# Calculated transverse speed of sound, volume per atom and minimum optical phonon frequency for crystals of space group C2/m that contain tellurium

I calculated the transverse speed of sound, volume per atom and minimum optical phonon frequency of 13 crystals of space group C2/m that contain tellurium with PET-OMat-S, using UPET, and the table lists the results.

```
crystal     transverse speed of sound (km/s)  volume per atom (Å³)  min. optical phonon at Γ (cm⁻¹)
RbKLa2Te4                              1.711                  40.8                             50.1
K2BiSbTe4                              1.691                  37.3                             42.6
Pb4Te2SeS                              1.695                  31.9                             16.2
Pb7TeSe6                               1.667                  30.8                             18.9
Sn7TeSe6                               1.893                  28.5                            -37.1
Cd6Te3Se2S                             1.837                  25.8                            -39.8
Cd4Te2SeS                              1.831                  25.5                            -38.8
Ge6Te3Se2S                             2.359                  24.5                           -110.3
Ge6Te2Se3S                             2.118                  24.1                           -123.5
Ge5TeSe4                               2.356                  23.7                           -102.9
Fe3Te4                                 2.317                  19.9                             84.2
FeCo2Te4                               2.313                  19.8                             77.9
Sr2MnTeO6                              2.912                  13.5                             66.1
```

No crystal here exceeds the transverse speed of sound of Sr2MnTeO6, which is 2.912 km/s, and none falls below that of Pb7TeSe6, which is 1.667 km/s. On the whole, the transverse speed of sound is lower where the volume per atom is larger. RbKLa2Te4 has a larger volume per atom than Pb7TeSe6 (40.8 Å³ against 30.8 Å³), yet its transverse speed of sound is higher: 1.711 km/s against 1.667 km/s. Ge6Te3Se2S and FeCo2Te4 depart from the tendency as well. Although Ge6Te3Se2S has the larger volume per atom of the two (24.5 Å³ versus 19.8 Å³), its transverse speed of sound (2.359 km/s) is higher than that of FeCo2Te4 (2.313 km/s).

I list imaginary phonon frequencies in the table as negative numbers. Any such entry shows that the structure, as given, is not stable.